## Density of states near the Fermi level, defect formation energy, maximum shift of a host atom and outward shift of the neighbours of tin vacancies

This table contains 9 tin vacancies. Their density of states near the Fermi level, defect formation energy, maximum shift of a host atom and outward shift of the neighbours were computed with PBEsol in the unnamed code.

```
crystal    crystal structure                                                                  defect  DOS within 0.4 eV of the Fermi level (states/eV per atom)  defect formation energy (eV)  max. shift of a host atom (Å)  mean outward shift of neighbours (Å)
Ge11Sn5                 Pmm2                              Sn vacancy (site 2 of 3), cell of 31 atoms                                                        0.2                          2.07                           2.24                                  -0.7
Si5GeSnPb                 Cm                                            Sn vacancy, cell of 31 atoms                                                        0.3                          1.45                           1.43                                  -0.5
Ge2Sn3C                 P3m1                              Sn vacancy (next to 1 C), cell of 23 atoms                                                        0.3                          1.80                           0.74                                  -0.1
Ge3Sn                   P3m1                                            Sn vacancy, cell of 35 atoms                                                        0.2                          1.94                           0.68                                  -0.6
SiSn9                    R3m                              Sn vacancy (site 7 of 9), cell of 29 atoms                                                        0.3                          1.60                           0.68                                  -0.6
SiGe2Sn               Pmn2_1                                            Sn vacancy, cell of 31 atoms                                                        0.2                          2.37                           0.63                                  -0.5
Sn4S5                   I4/m                                            Sn vacancy, cell of 35 atoms                                                        0.4                          0.05                           0.23                                   0.1
La5Sn3              P6_3/mcm                                            Sn vacancy, cell of 31 atoms                                                        1.2                          0.99                           0.22                                   0.0
Ti2SnC              P6_3/mmc  Sn vacancy, +1.6% biaxial strain in the (0001) plane, cell of 31 atoms                                                        0.5                          2.15                           0.04                                   0.0
```

A larger outward shift of the neighbours is in general accompanied by a smaller maximum shift of a host atom. An exception is formed by the Sn vacancy in Si5GeSnPb and the Sn vacancy in Ge3Sn: the Sn vacancy in Si5GeSnPb has the larger outward shift of the neighbours (-0.5 Å against -0.6 Å), yet its maximum shift of a host atom is larger (1.43 Å against 0.68 Å). The 5 crystals that contain germanium have a mean maximum shift of a host atom of 1.14 Å, against 0.29 Å for the remaining ones. The defects are neutral, and their energies refer to atoms exchanged with the pure elements.